For 17 crystals of space group R3m, the elastic constant C44, elastic constant C12 and band gap were calculated with PBEsol. The calculations were run in VASP, and the results are collected in the table. Not all of these crystals are necessarily possible to make. Calculations of this kind cannot show this, and some of the crystals exist only on paper.

| crystal | C44 (GPa) | C12 (GPa) | band gap (eV) |
|---|---|---|---|
| CsGeBr3 | 13.21 | 9 | 0.44 |
| KClO3 | 12.71 | 13 | 5.02 |
| GaHgSbTe | 19.25 | 29 | 0.00 |
| CdPb3Te2Se2 | 27.11 | 38 | 0.48 |
| Al3In2SbAs4 | 26.94 | 39 | 0.28 |
| AlHgAsSe | 22.91 | 40 | 0.22 |
| Ga3AlAs4 | 37.21 | 42 | 0.64 |
| GaAl3As4 | 35.49 | 45 | 1.15 |
| AlIn4P5 | 30.04 | 47 | 0.89 |
| GaBP2 | 73.43 | 52 | 0.30 |
| Al4GaAs2P3 | 38.77 | 52 | 0.97 |
| AlB4Sb4N | 55.22 | 61 | 0.00 |
| AlB4As4N | 93.73 | 61 | 0.64 |
| ScInN2 | 35.13 | 114 | 1.26 |
| LuAlO3 | 120.48 | 128 | 3.63 |
| Zr2Si3GeN8 | 86.68 | 178 | 1.20 |
| TaMoN | 71.27 | 229 | 0.00 |

Crystals with a higher elastic constant C44 tend to have a higher elastic constant C12 as well. GaBP2 and ScInN2 go against this. Although the elastic constant C44 of GaBP2 (73.43 GPa) is higher than that of ScInN2 (35.13 GPa), a lower elastic constant C12 is obtained for GaBP2: 52 GPa against 114 GPa.